Listed: defect formation energy, outward shift of the neighbours and gap between filled and empty levels of 10 point defects in crystals that contain cadmium. All values were calculated with PBE in GPAW 26.7.0.

```json
[
  {"crystal": "ZnCd5Se5S", "crystal structure": "Pm", "defect": "Zn-on-Cd antisite (site 5 of 5), cell of 24 atoms", "defect formation energy (eV)": -0.1, "mean outward shift of neighbours (Å)": -0.140, "gap between filled and empty levels (eV)": 0.53},
  {"crystal": "Cd4SeS3", "crystal structure": "P-43m", "defect": "Se vacancy, cell of 31 atoms", "defect formation energy (eV)": 2.7, "mean outward shift of neighbours (Å)": -0.354, "gap between filled and empty levels (eV)": 1.46},
  {"crystal": "Cd3SeS2", "crystal structure": "P3m1", "defect": "S vacancy (site 4 of 4), cell of 35 atoms", "defect formation energy (eV)": 2.7, "mean outward shift of neighbours (Å)": -0.147, "gap between filled and empty levels (eV)": 0.92},
  {"crystal": "Cd2HgS3", "crystal structure": "P3m1", "defect": "S vacancy (next to 4 Cd), −1% biaxial strain in the (0001) plane, cell of 23 atoms", "defect formation energy (eV)": 2.8, "mean outward shift of neighbours (Å)": -0.283, "gap between filled and empty levels (eV)": 0.75},
  {"crystal": "ZnCdTe2", "crystal structure": "P3m1", "defect": "Cd vacancy, cell of 35 atoms", "defect formation energy (eV)": 2.2, "mean outward shift of neighbours (Å)": -0.266, "gap between filled and empty levels (eV)": 0.00},
  {"crystal": "CdSe", "crystal structure": "zinc blende", "defect": "Se-on-Cd antisite, cell of 32 atoms", "defect formation energy (eV)": 1.3, "mean outward shift of neighbours (Å)": 0.051, "gap between filled and empty levels (eV)": 0.49},
  {"crystal": "Cd4Hg2Se5S", "crystal structure": "P3m1", "defect": "Se-on-Hg antisite (next to 1 S and 3 Se), cell of 36 atoms", "defect formation energy (eV)": 1.6, "mean outward shift of neighbours (Å)": -0.004, "gap between filled and empty levels (eV)": 0.11},
  {"crystal": "MgCd3S4", "crystal structure": "Amm2", "defect": "S vacancy (next to 4 Cd), cell of 31 atoms", "defect formation energy (eV)": 2.6, "mean outward shift of neighbours (Å)": -0.386, "gap between filled and empty levels (eV)": 1.44},
  {"crystal": "CdZnS2", "crystal structure": "P-4m2", "defect": "Cd-on-Zn antisite, cell of 32 atoms", "defect formation energy (eV)": 0.3, "mean outward shift of neighbours (Å)": 0.161, "gap between filled and empty levels (eV)": 1.36},
  {"crystal": "Ga2CdTe4", "crystal structure": "I-4", "defect": "Cd vacancy, cell of 34 atoms", "defect formation energy (eV)": 2.3, "mean outward shift of neighbours (Å)": -0.308, "gap between filled and empty levels (eV)": 0.00}
]
```

A tendency is seen for the defect formation energy to be lower in crystals whose outward shift of the neighbours is larger. The S vacancy in Cd2HgS3 and the S vacancy in MgCd3S4 run against this. The S vacancy in Cd2HgS3 has the larger outward shift of the neighbours (-0.283 Å against -0.386 Å), but its defect formation energy, 2.8 eV, is higher than the 2.6 eV of the S vacancy in MgCd3S4. The Cd-on-Zn antisite in CdZnS2 has the largest outward shift of the neighbours (0.161 Å) and the S vacancy in MgCd3S4 the smallest outward shift of the neighbours (-0.386 Å). The defects are neutral, and their energies are for atoms exchanged with the pure elements.